### Calculated band gap and mean nearest-neighbour distance for crystals of three elements

The table lists the band gap and mean nearest-neighbour distance of 14 crystals of three elements, calculated with GFN1-xTB in tblite. No calculation is needed for the mean atomic mass, which is fixed by the formula.

| crystal | structure | mean atomic mass (u) | band gap (eV) | mean nearest-neighbour distance (Å) |
|---|---|---|---|---|
| CuAgBr2 | P3m1 | 82.81 | 2.1 | 2.56 |
| W4Se7S | Cm | 110.02 | 1.4 | 2.49 |
| SiGe10Sn | Pm | 72.76 | 0.0 | 2.49 |
| GaW4Se8 | F-43m | 110.53 | 0.0 | 2.45 |
| NbMo3S8 | Pmm2 | 53.10 | 0.0 | 2.44 |
| TaSi5Ge6 | Pmm2 | 63.10 | 0.0 | 2.44 |
| Pt2Se3S | C2/m | 109.86 | 0.0 | 2.39 |
| B4AsP3 | Amm2 | 26.39 | 1.8 | 1.99 |
| Si3GeC4 | R3m | 25.62 | 2.0 | 1.94 |
| ZrSi5N8 | R-3m | 24.55 | 1.3 | 1.86 |
| AuB3P3 | Pm | 46.05 | 0.0 | 1.84 |
| GeSiC2 | P31m | 31.18 | 1.2 | 1.80 |
| B2PN | P-6m2 | 16.65 | 0.7 | 1.72 |
| ScB4N5 | R3m | 15.82 | 0.4 | 1.59 |

In general, a larger mean nearest-neighbour distance goes with a higher mean atomic mass in this table. Compare CuAgBr2 and GaW4Se8: the mean nearest-neighbour distance is 2.56 Å for CuAgBr2 and 2.45 Å for GaW4Se8, so CuAgBr2 has the larger mean nearest-neighbour distance. Its mean atomic mass is nevertheless lower, at 82.81 u against 110.53 u. The mean nearest-neighbour distance ranges from 1.59 Å for ScB4N5 to 2.56 Å for CuAgBr2.